### Log entry, crystals of three elements: effective electron mass and effective hole mass

Below are calculated effective electron mass and effective hole mass for 9 crystals of three elements. The method throughout is RPBE, and the code is VASP 6.6.1. We did not relax the structures again here. They come from an earlier relaxation with PBEsol.

\begin{tabular}{lrrr}
\hline
crystal & structure & electron mass (mₑ) & hole mass (mₑ) \\
\hline
ScTaO4 & I4\_1md & 0.94 & 2.3 \\
Ti2Sb2O7 & Fd-3m & 0.74 & 1.5 \\
HfNiSi & half-Heusler & 0.63 & 0.7 \\
Sc2Ge2Te5 & P-3m1 & 0.49 & 0.7 \\
Ca2GeO4 & P2\_1/c & 0.47 & 7.5 \\
Ge2SiN4 & P2\_1/m & 0.34 & 1.5 \\
Hf4SeS7 & R3m & 0.28 & 0.5 \\
Tl3AsSe3 & R3m & 0.25 & 0.3 \\
Zn2HgSe3 & Imm2 & 0.06 & 0.1 \\
\hline
\end{tabular}

Where the effective hole mass is larger, the effective electron mass is usually larger too. For Ca2GeO4 and Ti2Sb2O7 the rule breaks down. The effective hole mass is 7.5 mₑ for Ca2GeO4 and 1.5 mₑ for Ti2Sb2O7, while the effective electron mass is 0.47 mₑ for Ca2GeO4 and 0.74 mₑ for Ti2Sb2O7, so the effective electron mass of Ca2GeO4 is smaller. The effective hole mass ranges from 0.1 mₑ for Zn2HgSe3 up to 7.5 mₑ for Ca2GeO4.